Computed elastic constant C11 and minimum optical phonon frequency for crystals of three elements

For 7 crystals of three elements, the elastic constant C11 and minimum optical phonon frequency given below were obtained from Stillinger-Weber calculations carried out in LAMMPS 22 Jul 2025. The mean atomic mass is included for reference. It is derived from the formula rather than from the calculations.

| crystal | mean atomic mass (u) | C11 (GPa) | min. optical phonon at Γ (cm⁻¹) |
|---|---|---|---|
| Cd4HgS5 (R3m) | 81.1 | 116 | 44.4 |
| Cd4SeS3 (P3m1) | 78.1 | 113 | 58.5 |
| Hg6SeS5 (P3m1) | 120.2 | 98 | 25.4 |
| Zn2CdTe3 (P6_3mc) | 104.3 | 84 | 24.5 |
| Cd2TeSe (R3m) | 107.8 | 82 | 62.6 |
| Cd4HgTe5 (P3m1) | 128.8 | 69 | 14.3 |
| Hg4Te3Se (P-4m2) | 158.0 | 67 | 36.5 |

A higher elastic constant C11 is, for most entries, accompanied by a lower mean atomic mass. The trend does not hold for Cd4HgS5 and Cd4SeS3. Although the elastic constant C11 of Cd4HgS5, 116 GPa, is higher than that of Cd4SeS3, 113 GPa, the mean atomic mass of Cd4HgS5 (81.1 u) is higher than that of Cd4SeS3 (78.1 u). No crystal in the table exceeds the elastic constant C11 of Cd4HgS5 (116 GPa), and none falls below that of Hg4Te3Se (67 GPa).